Crystals of two elements compared by maximum zone-centre phonon frequency without LO shift and mean nearest-neighbour distance

For 10 crystals of two elements we computed the maximum zone-centre phonon frequency without LO shift and mean nearest-neighbour distance at the r2SCAN level in VASP. The results are given in the following table. We list the mean atomic mass for reference. It is taken from the formula rather than computed.

| crystal | mean atomic mass (u) | max. phonon at Γ, no LO shift (cm⁻¹) | mean nearest-neighbour distance (Å) |
|---|---|---|---|
| MgH2 (Pnma) | 9 | 1304 | 1.9782 |
| YAl3 (P6_3/mmc) | 42 | 342 | 2.8202 |
| Si5Ge3 (Amm2) | 45 | 486 | 2.3765 |
| LuC2 (I4/mmm) | 66 | 1660 | 1.6562 |
| CaRh2 (cubic Laves) | 82 | 260 | 2.8087 |
| Zr2Rh (I4/mcm) | 95 | 205 | 2.8020 |
| YAg (CsCl type) | 98 | 122 | 3.1393 |
| MgTa (CsCl type) | 103 | 304 | 2.8767 |
| NbTe (NiAs type) | 110 | 194 | 2.7863 |
| NiW2 (fluorite) | 142 | 181 | 2.4767 |

The highest maximum zone-centre phonon frequency without LO shift in the table belongs to LuC2 (1660 cm⁻¹), and the lowest to YAg (122 cm⁻¹). There is a tendency for a higher maximum zone-centre phonon frequency without LO shift to come with a lower mean atomic mass, with some exceptions.

For LuC2 against YAl3 it works the other way: the higher maximum zone-centre phonon frequency without LO shift belongs to LuC2 (1660 cm⁻¹ against 342 cm⁻¹), but the mean atomic mass of LuC2 is higher (66 u against 42 u). A further exception shows up for MgTa and Zr2Rh. With 304 cm⁻¹ against 205 cm⁻¹, MgTa has the higher maximum zone-centre phonon frequency without LO shift of the two, while its mean atomic mass (103 u) is higher than that of Zr2Rh (95 u).